The mean nearest-neighbour distance and density shown here for 7 crystals that contain nitrogen were not measured but calculated, with PET-OMAD-S as implemented in UPET 0.3.1. The column for the mean atomic mass was determined by the formula of each compound, not by the calculations. The calculations gave no indication of whether every crystal considered could be synthesized. Some were known only as hypothetical structures.

| crystal | mean atomic mass (u) | mean nearest-neighbour distance (Å) | density (g/cm³) |
|---|---|---|---|
| Ti2V2AlN3 (P6_3mc) | 33.33 | 2.113 | 5.28 |
| TiNb2CN2 (Imm2) | 45.62 | 2.135 | 7.33 |
| Ta2CN (C2/m) | 96.98 | 2.184 | 15.01 |
| Sc3InN4 (R-3m) | 38.21 | 2.244 | 5.52 |
| Hf3S3N2 (P-62m) | 82.46 | 2.403 | 8.93 |
| Sr2TiBr2N2 (I4/mmm) | 58.70 | 2.433 | 4.97 |
| Ba3SbN (P6_3/mmc) | 109.55 | 2.879 | 5.64 |

Among these crystals, Ti2V2AlN3 had the smallest mean nearest-neighbour distance (2.113 Å) and Ba3SbN the largest (2.879 Å). The mean nearest-neighbour distance and the mean atomic mass tended to rise together: where the mean nearest-neighbour distance was larger, the mean atomic mass was usually higher as well. This did not hold for Sr2TiBr2N2 and Ta2CN. The mean nearest-neighbour distance of Sr2TiBr2N2, 2.433 Å, exceeded that of Ta2CN, 2.184 Å, but the mean atomic mass of Sr2TiBr2N2 was lower, at 58.70 u against 96.98 u.